Calculations with r2SCAN, performed in VASP, provide the outward shift of the neighbours and maximum gap near the Fermi level of 11 point defects in crystals that contain oxygen, which are shown in the table.

```json
[
  {"crystal": "Rb2Sn2O3", "crystal structure": "R-3m", "defect": "O vacancy, cell of 27 atoms", "mean outward shift of neighbours (Å)": -0.23, "max. gap near the Fermi level (eV)": 0.661},
  {"crystal": "Hf2SiSnO8", "crystal structure": "Cmm2", "defect": "Si-on-Hf antisite (site 1 of 2), cell of 24 atoms", "mean outward shift of neighbours (Å)": -0.19, "max. gap near the Fermi level (eV)": 2.949},
  {"crystal": "MgRh2O4", "crystal structure": "spinel", "defect": "O vacancy, cell of 27 atoms", "mean outward shift of neighbours (Å)": -0.08, "max. gap near the Fermi level (eV)": 1.161},
  {"crystal": "SiGeO4", "crystal structure": "Pnc2", "defect": "Si-on-Ge antisite, cell of 24 atoms", "mean outward shift of neighbours (Å)": -0.07, "max. gap near the Fermi level (eV)": 4.271},
  {"crystal": "MgSiP2O8", "crystal structure": "Amm2", "defect": "P vacancy (site 2 of 2), cell of 23 atoms", "mean outward shift of neighbours (Å)": -0.06, "max. gap near the Fermi level (eV)": 3.082},
  {"crystal": "HfSiO4", "crystal structure": "I4_1/amd", "defect": "Si-on-Hf antisite, cell of 36 atoms", "mean outward shift of neighbours (Å)": -0.05, "max. gap near the Fermi level (eV)": 4.162},
  {"crystal": "ZrHf3O8", "crystal structure": "Amm2", "defect": "Hf vacancy (site 1 of 2), cell of 23 atoms", "mean outward shift of neighbours (Å)": 0.03, "max. gap near the Fermi level (eV)": 2.653},
  {"crystal": "ZrTi2GeO8", "crystal structure": "Pm", "defect": "O vacancy (site 4 of 8), cell of 23 atoms", "mean outward shift of neighbours (Å)": 0.06, "max. gap near the Fermi level (eV)": 2.400},
  {"crystal": "MgZn2Cd3O6", "crystal structure": "P3m1", "defect": "Cd-on-Mg antisite, cell of 48 atoms", "mean outward shift of neighbours (Å)": 0.18, "max. gap near the Fermi level (eV)": 0.369},
  {"crystal": "MgZn3O4", "crystal structure": "P3m1", "defect": "Zn vacancy (site 1 of 3), cell of 31 atoms", "mean outward shift of neighbours (Å)": 0.18, "max. gap near the Fermi level (eV)": 1.685},
  {"crystal": "BaTiO3", "crystal structure": "Pm", "defect": "O vacancy (next to 1 Ti), cell of 29 atoms", "mean outward shift of neighbours (Å)": 0.31, "max. gap near the Fermi level (eV)": 2.156}
]
```

Sorting the crystals by maximum gap near the Fermi level reveals no consistent pattern in their outward shift of the neighbours. Averaged over the 4 crystals that contain silicon, the maximum gap near the Fermi level is 3.616 eV. For the remaining crystals the mean is 1.584 eV.